### Computed formation energy, volume per atom and density for crystals of three elements

With PET-OMat-S in UPET 0.3.1, the formation energy, volume per atom and density were calculated for 8 crystals of three elements. The table collects the results. No calculation is needed for the mean atomic mass, which follows from the formula alone.

```
crystal	structure	formation energy (eV/atom)	volume per atom (Å³)	mean atomic mass (u)	density (g/cm³)
Li2NiCl4	Cmmm	-1.47	19.0	30.62	2.68
Ga3PN2	Cmc2_1	-0.36	14.3	44.69	5.19
BiSbSe3	Pnma	-0.31	30.1	113.53	6.27
MnMoB4	Pmmm	-0.27	8.3	32.35	6.50
NbMnSi	P-62m	-0.59	14.0	58.64	6.94
Al4RuOs	Pmc2_1	-0.54	14.2	66.54	7.79
In4CN3	Pm-3m	0.59	13.3	64.16	8.01
Zr3HfN4	Pm-3m	-1.81	12.0	63.52	8.78
```

The largest volume per atom in the table belongs to BiSbSe3, at 30.1 Å³, and the smallest to MnMoB4, at 8.3 Å³. Across the table, a lower density is mostly found in crystals whose volume per atom is larger. Against this tendency, Al4RuOs has a larger volume per atom than MnMoB4 (14.2 Å³ against 8.3 Å³) but a higher density (7.79 g/cm³ against 6.50 g/cm³). The higher density of Al4RuOs, despite a larger volume per atom than MnMoB4, comes from the mass of its atoms. On average they weigh 66.54 u, against 32.35 u for MnMoB4.